## Ionisation energy, band gap and electron affinity for a set of sheets that contain selenium

This table contains ionisation energy, band gap and electron affinity of 7 sheets that contain selenium. The values come from HSE03 calculations run in VASP. The geometries were taken from a previous relaxation with PBE+D3(BJ).

| crystal | form | ionisation energy (eV) | band gap (eV) | electron affinity (eV) |
|---|---|---|---|---|
| ZrSe2 | 4 layers | 5.9 | 0.68 | 5.186 |
| Bi2Se3 | 3 layers | 5.8 | 0.68 | 5.093 |
| Sb2Se3 | single layer | 5.5 | 1.17 | 4.282 |
| SnSeS | single layer | 6.6 | 1.44 | 5.115 |
| WSe2 | 2 layers | 5.2 | 1.63 | 3.606 |
| Sc2CdSe4 | single layer | 5.7 | 1.87 | 3.880 |
| Y2Se3 | single layer | 7.2 | 2.65 | 4.517 |

ZrSe2 has the largest electron affinity, at 5.186 eV. WSe2 has the smallest, at 3.606 eV. The data show a tendency for electron affinity to increase with ionisation energy: entries with a higher ionisation energy mostly have a larger electron affinity. Y2Se3 and ZrSe2 do not follow this tendency. Y2Se3 has the higher ionisation energy (7.2 eV against 5.9 eV), but its electron affinity is smaller (4.517 eV against 5.186 eV).